# Table of density, formation energy, volume per atom and band gap for crystals that contain antimony

Consider 8 crystals that contain antimony. For each of them, density, formation energy, volume per atom and band gap were calculated with SCAN, using GPAW, and the results are collected in the table.

| crystal | structure | density (g/cm³) | formation energy (eV/atom) | volume per atom (Å³) | band gap (eV) |
|---|---|---|---|---|---|
| Al2SbAs | P3m1 | 4.0 | −0.365 | 25.89 | 0.74 |
| Al3BSb2As2 | Pmm2 | 4.3 | −0.093 | 23.23 | 0.19 |
| AlGa3SbAs3 | P3m1 | 5.0 | −0.306 | 24.33 | 0.00 |
| In2SbAs | P3m1 | 5.7 | −0.225 | 31.26 | 0.00 |
| Ba3Sb | Fm-3m | 5.3 | −0.307 | 41.61 | 0.00 |
| Li3Sb | P6_3/mmc | 3.0 | −0.690 | 19.69 | 0.83 |
| Ga2SbAs | P3m1 | 5.4 | −0.227 | 25.61 | 0.00 |
| Al3InSb2As2 | Pmm2 | 4.5 | −0.333 | 27.09 | 0.70 |

If the rows are compared pairwise, the one with the larger band gap usually has the lower density. Al3InSb2As2 runs against this trend. Its band gap is larger than that of Al3BSb2As2 (0.70 eV against 0.19 eV), yet its density is higher (4.5 g/cm³ against 4.3 g/cm³).